A table of ionisation energy, surface energy, minimum direct gap and electron affinity for films that contain yttrium

The following table collects ionisation energy, surface energy, minimum direct gap and electron affinity for 12 films that contain yttrium. These are calculated values, obtained with PBEsol using GPAW 26.7.0.

```json
[
  {"crystal": "Na3YCl6(11-20)", "crystal structure": "R-3", "film": "10.5 Å", "ionisation energy (eV)": 6.99, "surface energy (J/m²)": 0.29, "minimum direct gap (eV)": 4.397, "electron affinity (eV)": 2.6},
  {"crystal": "YAlO3(11-20)", "crystal structure": "R-3c", "film": "10.5 Å", "ionisation energy (eV)": 6.59, "surface energy (J/m²)": 1.44, "minimum direct gap (eV)": 4.120, "electron affinity (eV)": 2.5},
  {"crystal": "Y2ScAlO6(11-20)", "crystal structure": "R-3", "film": "8.2 Å", "ionisation energy (eV)": 6.09, "surface energy (J/m²)": 1.25, "minimum direct gap (eV)": 3.744, "electron affinity (eV)": 2.4},
  {"crystal": "La2LuYO6(11-20)", "crystal structure": "P3m1", "film": "7.5 Å", "ionisation energy (eV)": 4.20, "surface energy (J/m²)": 1.13, "minimum direct gap (eV)": 2.871, "electron affinity (eV)": 1.3},
  {"crystal": "Y2SO2(11-20)", "crystal structure": "P-3m1", "film": "7.5 Å", "ionisation energy (eV)": 4.57, "surface energy (J/m²)": 1.28, "minimum direct gap (eV)": 2.636, "electron affinity (eV)": 2.0},
  {"crystal": "YCuSO(11-20)", "crystal structure": "R3m", "film": "11.4 Å", "ionisation energy (eV)": 4.01, "surface energy (J/m²)": 0.95, "minimum direct gap (eV)": 1.514, "electron affinity (eV)": 2.5},
  {"crystal": "YCuTe2(11-20)", "crystal structure": "P3m1", "film": "8.6 Å", "ionisation energy (eV)": 4.69, "surface energy (J/m²)": 0.55, "minimum direct gap (eV)": 1.196, "electron affinity (eV)": 3.6},
  {"crystal": "YInTeSe(11-20)", "crystal structure": "R3m", "film": "8.4 Å", "ionisation energy (eV)": 4.16, "surface energy (J/m²)": 0.55, "minimum direct gap (eV)": 1.177, "electron affinity (eV)": 3.3},
  {"crystal": "YSc2InN4(100)", "crystal structure": "I-4m2", "film": "11.6 Å", "ionisation energy (eV)": 3.78, "surface energy (J/m²)": 1.08, "minimum direct gap (eV)": 0.999, "electron affinity (eV)": 2.8},
  {"crystal": "Y2TeO2(100)", "crystal structure": "I4/mmm", "film": "7.8 Å", "ionisation energy (eV)": 2.93, "surface energy (J/m²)": 1.16, "minimum direct gap (eV)": 0.886, "electron affinity (eV)": 2.0},
  {"crystal": "YScAlN3(11-20)", "crystal structure": "P3m1", "film": "4.8 Å", "ionisation energy (eV)": 3.48, "surface energy (J/m²)": 2.59, "minimum direct gap (eV)": 0.632, "electron affinity (eV)": 2.9},
  {"crystal": "YScN2(010)", "crystal structure": "C2/m", "film": "5.0 Å", "ionisation energy (eV)": 3.12, "surface energy (J/m²)": 2.77, "minimum direct gap (eV)": 0.307, "electron affinity (eV)": 2.9}
]
```

- Of all the crystals listed, Na3YCl6(11-20) has the largest minimum direct gap, at 4.397 eV. The smallest minimum direct gap belongs to YScN2(010), at 0.307 eV.
- There is a tendency in the table for the ionisation energy to be higher where the minimum direct gap is larger.
- The tendency is not without exceptions. Compare La2LuYO6(11-20) with YCuTe2(11-20): the minimum direct gap of La2LuYO6(11-20), 2.871 eV, is larger than the 1.196 eV of YCuTe2(11-20), and yet the ionisation energy of La2LuYO6(11-20), 4.20 eV, is lower than that of YCuTe2(11-20), 4.69 eV.